# Lattice parameter a and minimum direct gap calculated for crystals of space group I-42m that contain nitrogen

The values in the table were obtained from r2SCAN calculations in the unnamed plane-wave code and cover the lattice parameter a and minimum direct gap of 8 crystals of space group I-42m that contain nitrogen. The mean atomic mass in the table was not a result of the calculations but followed from the formula of each crystal.

```
crystal,a (Å),mean atomic mass (u),minimum direct gap (eV)
BeAl2SiN4,4.220,18,4.0
Al4CN2O,4.391,20,3.0
MgGa2SiN4,4.538,31,3.5
ZnGa2SiN4,4.473,36,3.0
ZnGa2GeN4,4.524,42,2.1
Ga4CN2O,4.521,42,2.1
ZnGa2SnN4,4.608,47,1.1
HfZnGa2N4,4.576,55,3.1
```

- The largest lattice parameter a in the table was found for ZnGa2SnN4 (4.608 Å), the smallest lattice parameter a for BeAl2SiN4 (4.220 Å).
- Crystals with a higher mean atomic mass mostly had a larger lattice parameter a as well.
- Comparing Ga4CN2O with MgGa2SiN4 went against the tendency: the mean atomic mass of Ga4CN2O was higher (42 u against 31 u), yet its lattice parameter a was smaller (4.521 Å against 4.538 Å).